This table contains net spin moments per atom of 10 crystals of space group P-3m1, computed at the r2SCAN level with VASP 6.6.1. All structures had previously been relaxed using PBE. Values of mean atomic mass are taken from the formula and were not calculated. Calculations of this kind leave open whether all of these crystals can be made, and some of them exist only on paper.

| crystal | mean atomic mass (u) | net moment per atom (μB) |
|---|---|---|
| HfCrN2 | 64.62 | 0.62 |
| Na2LiFeF6 | 22.28 | 0.50 |
| Cs2LiFeF6 | 44.26 | 0.50 |
| CeIn2As2 | 103.92 | 0.27 |
| K2LiFeF6 | 25.50 | 0.50 |
| Fe5CoTe6 | 91.98 | 1.18 |
| WMoSb2 | 130.83 | 0.00 |
| Rb2LiFeF6 | 34.77 | 0.50 |
| MnNiBi2 | 132.90 | 1.11 |
| MnFeTe2 | 91.50 | 1.26 |

No consistent tendency links the net spin moment per atom to the mean atomic mass among the listed crystals.